For 9 crystals that contain zinc, the density and volume per atom given below were calculated with r2SCAN+rVV10 in the unnamed plane-wave code.

```
crystal     structure  density (g/cm³)  volume per atom (Å³)
Zn3Ni3Ge2        Pmm2            8.577                12.523
ZnCo2Si        P4/mmm            8.188                10.714
Zn2NiO3         P-3m1            6.983                 9.411
ZnCd2O3          Imm2            6.475                14.456
ZnGeO3            R-3            6.317                 9.779
Cu2ZnSnSe4        I-4            5.717                22.768
ZnCdSe2           R3m            5.507                25.308
Zn4TeSe2S        P3m1            5.222                23.019
ZnS         rock salt            5.046                16.031
```

No crystal in the table exceeds ZnCdSe2 in volume per atom, at 25.308 Å³, and none falls below Zn2NiO3, at 9.411 Å³. Ordered by density, the crystals fall roughly into the reverse order of volume per atom. Compared with Zn2NiO3, Zn3Ni3Ge2 has a higher density (8.577 g/cm³ against 6.983 g/cm³) but a larger volume per atom (12.523 Å³ against 9.411 Å³), contrary to the trend. The mean atomic mass of Zn3Ni3Ge2 is 65 u, against 40 u for Zn2NiO3. This heavier average more than offsets the larger volume per atom of Zn3Ni3Ge2, so Zn3Ni3Ge2 is the denser of the two, density being mean atomic mass over volume per atom. Of the crystals listed, 3 contain selenium. Their volume per atom averages 23.698 Å³, that of the others 12.152 Å³.